# Calculated density of states near the Fermi level, mean nearest-neighbour distance and maximum atomic spin moment of films with (110) faces

This table collects calculated density of states near the Fermi level, mean nearest-neighbour distance and maximum atomic spin moment for 11 films with (110) faces, obtained with PBEsol in VASP 6.6.1.

```
crystal        crystal structure                     film  DOS within 0.2 eV of the Fermi level (states/eV per atom)  mean nearest-neighbour distance (Å)  max. spin moment of an atom (μB)
MnAlCdCu(110)               P4mm                    6.0 Å                                                       0.73                                 2.56                             3.374
FeNiPt2(110)                Pmmm                    4.3 Å                                                       1.21                                 2.54                             3.142
FeNi2Pt(110)                Pmmm                    8.4 Å                                                       1.10                                 2.48                             2.982
Fe3Sn(110)                 Fm-3m                    4.2 Å                                                       0.92                                 2.45                             2.461
FeNi(110)                      –  10 Å, Fe at the surface                                                       0.87                                 2.45                             2.921
MnNi(110)              CsCl type                   12.2 Å                                                       0.64                                 2.44                             3.677
Fe2Ni3Ru(110)             P4/mmm                    5.3 Å                                                       1.10                                 2.44                             2.933
ZrGaCo2(110)             Heusler                    4.2 Å                                                       0.67                                 2.40                             0.000
Fe2CoAu(110)                Pmmm                    4.3 Å                                                       1.06                                 2.40                             2.761
Co3Pd2(110)               I4/mmm                    3.7 Å                                                       1.28                                 2.35                             1.986
Co(110)                      fcc                    7.4 Å                                                       1.08                                 2.34                             1.815
```

A larger maximum atomic spin moment mostly goes with a larger mean nearest-neighbour distance in this table. The tendency does not hold for MnNi(110) and FeNi2Pt(110). Although MnNi(110) has a larger maximum atomic spin moment, 3.677 μB against 2.982 μB, its mean nearest-neighbour distance of 2.44 Å is smaller than the 2.48 Å of FeNi2Pt(110).

The values of maximum atomic spin moment span from 3.677 μB for MnNi(110) down to 0.000 μB for ZrGaCo2(110). The mean maximum atomic spin moment is 1.641 μB for the 4 crystals that contain cobalt and 3.070 μB for the others.